### Maximum shift of a host atom and outward shift of the neighbours, point defects in crystals that contain germanium

For 12 point defects in crystals that contain germanium, maximum shift of a host atom and outward shift of the neighbours as calculated with PET-OMAD-S using UPET.

```
crystal      crystal structure                                                                  defect  max. shift of a host atom (Å)  mean outward shift of neighbours (Å)
Si7Ge                     Amm2                              Si vacancy (site 1 of 5), cell of 31 atoms                          2.006                                -0.573
SiGe7                       R3                              Ge vacancy (site 2 of 3), cell of 31 atoms                          0.967                                -0.417
GeSe                         –                                     Se vacancy, sheet, cell of 35 atoms                          0.542                                -0.368
Si2Ge                    P-3m1  Ge vacancy, −1.2% biaxial strain in the (0001) plane, cell of 53 atoms                          0.525                                -0.444
Ge7Sn                    I-42m                                            Sn vacancy, cell of 31 atoms                          0.505                                -0.491
Si3Ge2C                   Imm2                                             C vacancy, cell of 29 atoms                          0.489                                -0.103
Si3GeSnC3                 P3m1                        Si-on-C antisite (site 3 of 3), cell of 32 atoms                          0.295                                 0.228
Si2Ge3Sn                 I-4m2             Sn-on-Ge antisite (next to 2 Si and 2 Sn), cell of 30 atoms                          0.142                                 0.134
NbWSi3Ge                  Amm2                                      Ge-on-W antisite, cell of 36 atoms                          0.134                                 0.106
Ge5Sn3                   P-43m             Sn-on-Ge antisite (next to 1 Ge and 3 Sn), cell of 32 atoms                          0.133                                 0.131
TiTa2Si4Ge2                 C2        Si vacancy (next to 2 Ge, 7 Si, 2 Ta and 3 Ti), cell of 26 atoms                          0.109                                -0.017
SiGe5N8                  F-43m                     N vacancy (next to 3 Ge and 1 Si), cell of 27 atoms                          0.063                                 0.023
```

The Si-on-C antisite in Si3GeSnC3 tops the table in outward shift of the neighbours with 0.228 Å, and the Si vacancy in Si7Ge comes last with -0.573 Å. Maximum shift of a host atom tends to fall as outward shift of the neighbours rises in this table. An exception is the Si-on-C antisite in Si3GeSnC3: its outward shift of the neighbours is larger than that of the Si vacancy in TiTa2Si4Ge2 (0.228 Å against -0.017 Å), yet its maximum shift of a host atom is larger (0.295 Å against 0.109 Å).